The table that follows gives calculated values of minimum optical phonon frequency, transverse speed of sound, Poisson's ratio and Young's modulus for 9 crystals that contain phosphorus. All calculations were run in SevenNet with SevenNet-l3i5+D3(BJ).

| crystal | structure | min. optical phonon at Γ (cm⁻¹) | transverse speed of sound (km/s) | Poisson's ratio | Young's modulus (GPa) |
|---|---|---|---|---|---|
| GaIn4P5 | I-4 | 79 | 2.748 | 0.260 | 88.66 |
| Al3In5As4P4 | Cm | 48 | 2.576 | 0.291 | 77.51 |
| Al3Ga5As4P4 | Cm | 60 | 2.885 | 0.303 | 90.12 |
| AlIn4As4P | Cm | 49 | 2.234 | 0.307 | 66.31 |
| AlGa4As4P | Cm | 68 | 2.535 | 0.308 | 79.81 |
| Ga4SbAs2P | Amm2 | 56 | 2.349 | 0.309 | 74.46 |
| AuAsP2S7 | C2 | 43 | 1.691 | 0.314 | 28.31 |
| In4SbAs2P | Amm2 | 26 | 1.891 | 0.328 | 51.17 |
| AlIn3Sb2P2 | R3m | 24 | 1.950 | 0.338 | 50.31 |

Within this set, GaIn4P5 shows the highest minimum optical phonon frequency and AlIn3Sb2P2 the lowest. Where the Young's modulus is higher, the minimum optical phonon frequency is usually higher too. A comparison of Al3In5As4P4 with AlIn4As4P runs the other way. With 77.51 GPa against 66.31 GPa, the Young's modulus of Al3In5As4P4 is higher, while its minimum optical phonon frequency, 48 cm⁻¹ against 49 cm⁻¹, is lower. A mean minimum optical phonon frequency of 66 cm⁻¹ holds for the 4 crystals that contain gallium, and one of 38 cm⁻¹ for all other entries.